### Calculated minimum direct gap and volume per atom of crystals that contain zinc

This table holds minimum direct gap and volume per atom of 10 crystals that contain zinc, all worked out by calculation in GPAW with PW91.

\begin{tabular}{lrrr}
\hline
crystal & structure & minimum direct gap (eV) & volume per atom (Å³) \\
\hline
ZnHgSiTe4 & I-4 & 1.09 & 33.2 \\
ZnHgSiSe4 & I-4 & 1.30 & 26.9 \\
ZnCd2SeS2 & P3m1 & 0.59 & 25.0 \\
Mg3ZnSe4 & P-6m2 & 0.64 & 24.6 \\
ZnCd3S4 & P3m1 & 1.15 & 24.4 \\
Zn2SeS & P-4m2 & 1.47 & 21.7 \\
ZrZnF6 & Fm-3m & 6.43 & 16.7 \\
MgZnO2 & I-42d & 2.00 & 12.2 \\
Mg3ZnO4 & P-6m2 & 2.71 & 11.4 \\
MgZnO2 & R-3m & 2.82 & 9.8 \\
\hline
\end{tabular}

As a rule, though with exceptions, a crystal with a larger volume per atom here has a smaller minimum direct gap. ZnHgSiTe4 goes against this. Its volume per atom is larger than that of ZnCd2SeS2 (33.2 Å³ against 25.0 Å³), yet its minimum direct gap is larger (1.09 eV against 0.59 eV). The minimum direct gap ranges from 0.59 eV for ZnCd2SeS2 to 6.43 eV for ZrZnF6.